For 11 crystals that contain magnesium, the volume per atom and density were calculated with MACE-MPA-0 using MACE 0.3.16. The results are tabulated below. Mean atomic masses were taken from the chemical formulas, not from the calculations.

```json
[
  {"crystal": "MgHfAl2O6 (Imm2)", "volume per atom (Å³)": 9.8, "mean atomic mass (u)": 35.28, "density (g/cm³)": 5.98},
  {"crystal": "Mg2Zn3CdO6 (Pmmm)", "volume per atom (Å³)": 10.7, "mean atomic mass (u)": 37.76, "density (g/cm³)": 5.88},
  {"crystal": "MgZnSnO4 (Pmc2_1)", "volume per atom (Å³)": 11.9, "mean atomic mass (u)": 38.91, "density (g/cm³)": 5.43},
  {"crystal": "Mg3Zn4CdTe8 (Pm)", "volume per atom (Å³)": 32.5, "mean atomic mass (u)": 91.73, "density (g/cm³)": 4.68},
  {"crystal": "MgMnSeO (Cm)", "volume per atom (Å³)": 15.9, "mean atomic mass (u)": 43.55, "density (g/cm³)": 4.56},
  {"crystal": "SrMgTi2O6 (I-42m)", "volume per atom (Å³)": 11.4, "mean atomic mass (u)": 30.37, "density (g/cm³)": 4.44},
  {"crystal": "Mg3Si2GeSb6 (P31m)", "volume per atom (Å³)": 32.2, "mean atomic mass (u)": 77.69, "density (g/cm³)": 4.00},
  {"crystal": "Mg4ZnCdO6 (P1)", "volume per atom (Å³)": 12.9, "mean atomic mass (u)": 30.92, "density (g/cm³)": 3.99},
  {"crystal": "Mg2MnB6 (C2/m)", "volume per atom (Å³)": 8.8, "mean atomic mass (u)": 18.71, "density (g/cm³)": 3.54},
  {"crystal": "MgCu2SiS4 (P-3m1)", "volume per atom (Å³)": 19.7, "mean atomic mass (u)": 38.47, "density (g/cm³)": 3.25},
  {"crystal": "Li2Mg2AsP (P-4m2)", "volume per atom (Å³)": 19.0, "mean atomic mass (u)": 28.06, "density (g/cm³)": 2.46}
]
```

Crystals with a larger volume per atom mostly had a higher mean atomic mass as well. An exception appeared between Li2Mg2AsP and Mg2Zn3CdO6. The volume per atom was 19.0 Å³ for Li2Mg2AsP and 10.7 Å³ for Mg2Zn3CdO6, but the mean atomic mass was 28.06 u and 37.76 u, so the mean atomic mass of Li2Mg2AsP was lower. The comparison of SrMgTi2O6 with MgHfAl2O6 also went against the tendency: with the larger volume per atom of the two (11.4 Å³ against 9.8 Å³), SrMgTi2O6 still had the lower mean atomic mass (30.37 u against 35.28 u). The mean volume per atom was 12.1 Å³ for the 6 crystals that contain oxygen and 22.4 Å³ for all other entries.